Table of work function and density of states near the Fermi level for films with (11-20) faces

We calculated the work function and density of states near the Fermi level of 17 films with (11-20) faces with LDA as implemented in CP2K, and the values are collected in the table. These calculations were performed on structures previously relaxed with r2SCAN.

```
crystal             crystal structure    film  work function (eV)  DOS within 0.2 eV of the Fermi level (states/eV per atom)
Ti3Al2Mo(11-20)                 P-3m1   8.9 Å                4.72                                                        1.0
ScInCu(11-20)                P6_3/mmc   9.0 Å                4.50                                                        0.9
InNi3Bi(11-20)                  P-6m2   8.5 Å                4.60                                                        0.7
MoN(11-20)                    WC type   7.1 Å                4.85                                                        0.7
Ca2N(11-20)                      R-3m   5.3 Å                2.36                                                        0.6
ScCu2IN2(11-20)                 P-6m2   9.7 Å                4.76                                                        0.6
ZrTiN2(11-20)                   P-6m2   6.1 Å                3.69                                                        0.5
NiCuSb2(11-20)                  P-3m1   8.1 Å                4.75                                                        0.4
ScBC(11-20)                  P6_3/mmc   8.7 Å                3.71                                                        0.4
NaMoO2(11-20)                    R-3m   8.5 Å                2.77                                                        0.4
ZrVC2(11-20)                     R-3m   7.8 Å                3.93                                                        0.4
Si3Ge3Sn2C2(11-20)                R3m   5.6 Å                4.82                                                        0.4
Al3CuAg(11-20)                   P3m1   4.2 Å                4.60                                                        0.4
Si3Ge4C(11-20)                    R3m   9.4 Å                4.65                                                        0.2
ScGa3C3(11-20)                  P-6m2   5.1 Å                4.13                                                        0.2
Si4C(11-20)                       R3m   5.2 Å                4.85                                                        0.2
Si3C(11-20)                      P3m1  10.1 Å                4.70                                                        0.1
```

The crystals Ti3Al2Mo(11-20) and Si3Ge4C(11-20) had nearly the same work function (4.72 eV and 4.65 eV) but clearly different values of density of states near the Fermi level (1.0 states/eV per atom and 0.2 states/eV per atom). Within this table, the density of states near the Fermi level could not be predicted from the work function.